For 20 crystals of three elements, the density of states near the Fermi level and volume per atom were calculated with AM05 using VASP and are given below.

```
crystal	structure	DOS within 0.2 eV of the Fermi level (states/eV per atom)	volume per atom (Å³)
NiRuGe	P4/nmm	1.281	12.8
TiTaMo2	P4mm	1.009	15.9
Mg4GaRe	F-43m	0.938	17.9
CoAuSn	I4/mmm	0.829	16.7
ZnNi3C	Pm-3m	0.816	10.3
PdRuO2	R-3m	0.721	11.1
NbAlCu2	P4/mmm	0.630	13.7
ZrMoN2	P4/mmm	0.624	10.8
YNbSi4	I4/mmm	0.571	18.2
TiTaGe	I4/mmm	0.551	16.6
ZrRuSb	P31m	0.503	18.5
BaGa3Pt	I4mm	0.486	21.3
ThRu2Ge2	I4/mmm	0.486	17.8
InCuO2	P3m1	0.426	13.7
ThSbSe	P4/nmm	0.425	25.8
NbPbO3	cubic perovskite	0.399	13.4
NbMoN2	P-3m1	0.382	10.1
SrTaO3	cubic perovskite	0.225	13.0
Ti4C3N	R-3m	0.205	9.7
Hf3TiC4	Cmmm	0.145	11.6
```

The data give no clear link between the density of states near the Fermi level and the volume per atom. The mean volume per atom is 10.2 Å³ among the 3 crystals that contain nitrogen and 15.8 Å³ among the others. InCuO2 and ThSbSe have nearly the same density of states near the Fermi level (0.426 states/eV per atom and 0.425 states/eV per atom) but clearly different volumes per atom (13.7 Å³ and 25.8 Å³).